For 6 crystals of space group Pn-3m, the mean nearest-neighbour distance, maximum zone-centre phonon frequency without LO shift and formation energy were calculated with PBE, using GPAW, and are collected in the table that follows. Unlike the other columns, the mean atomic mass is not calculated but obtained from the formula of each crystal.

```
crystal  mean nearest-neighbour distance (Å)  max. phonon at Γ, no LO shift (cm⁻¹)  formation energy (eV/atom)  mean atomic mass (u)
Au2S                                  2.3216                                   383                       -0.07                   142
In2S                                  2.8314                                   110                        0.33                    87
Ag2S                                  2.3571                                   351                       -0.07                    83
In2O                                  2.2169                                   262                       -0.29                    82
Ag2O                                  2.0838                                   514                       -0.09                    77
Cu2S                                  2.1552                                   419                       -0.09                    53
```

The mean nearest-neighbour distance ranges from 2.0838 Å for Ag2O to 2.8314 Å for In2S. On the whole, crystals with a higher maximum zone-centre phonon frequency without LO shift have a smaller mean nearest-neighbour distance. The tendency does not hold in every case. Compare Au2S and In2O: the former has the higher maximum zone-centre phonon frequency without LO shift (383 cm⁻¹ against 262 cm⁻¹), but its mean nearest-neighbour distance is larger (2.3216 Å against 2.2169 Å). The series Cu2S 2.1552 Å, Ag2S 2.3571 Å, Au2S 2.3216 Å differs only in one element, taken from successive rows of the same group. Along it, the mean nearest-neighbour distance does not vary monotonically.